Calculated net spin moments per atom of crystals of space group R3

The following table presents calculated values of the net spin moments per atom for 7 crystals of space group R3. The calculations were performed in Quantum ESPRESSO with PBE. The column for the mean atomic mass is derived from the formula of each crystal rather than from the calculations.

| crystal | mean atomic mass (u) | net moment per atom (μB) |
|---|---|---|
| RbNiP3O9 | 27.22 | 0.14 |
| VMn2AlO6 | 28.38 | 1.00 |
| AlFe3O6 | 29.05 | 0.50 |
| Cr2BiPO6 | 43.99 | 0.60 |
| Cr2BiAsO6 | 48.39 | 0.60 |
| Cr2BiSbO6 | 53.07 | 0.60 |
| ScRuBi2O6 | 66.00 | 0.10 |

Of the crystals in the table, VMn2AlO6 has the largest net spin moment per atom (1.00 μB) and ScRuBi2O6 the smallest (0.10 μB). For the crystals considered here, the net spin moment per atom and the mean atomic mass vary largely independently of each other.